Crystals that contain arsenic: densities of states near the Fermi level

Below you will find 7 crystals that contain arsenic. Their densities of states near the Fermi level were computed with rev-vdW-DF2 in CP2K 2026.2. The geometries come from an earlier relaxation with PBEsol. Unlike the other columns, the mean atomic mass is taken from the formula and not from the calculations.

| crystal | mean atomic mass (u) | DOS within 0.2 eV of the Fermi level (states/eV per atom) |
|---|---|---|
| Ti4ZnAs4Se (I4/mmm) | 63.55 | 0.80 |
| BaFe2As2 (I4/mmm) | 79.77 | 0.62 |
| CuPd5As2P2 (Fmm2) | 80.74 | 0.61 |
| NaSn2As2 (R-3m) | 82.05 | 0.34 |
| Ta2Mo2AsP3 (Cm) | 90.21 | 0.31 |
| Nb2AsC (P6_3/mmc) | 68.19 | 0.36 |
| BaCu2As2 (I4/mmm) | 82.85 | 0.45 |

On the whole, a higher density of states near the Fermi level goes with a lower mean atomic mass in this table. Expect some exceptions. An example that breaks the pattern: CuPd5As2P2 (density of states near the Fermi level 0.61 states/eV per atom, mean atomic mass 80.74 u) and Nb2AsC (density of states near the Fermi level 0.36 states/eV per atom, mean atomic mass 68.19 u). Although the density of states near the Fermi level of CuPd5As2P2 is higher, its mean atomic mass is higher. Ti4ZnAs4Se comes out on top in density of states near the Fermi level, at 0.80 states/eV per atom, while Ta2Mo2AsP3 sits at the bottom with 0.31 states/eV per atom.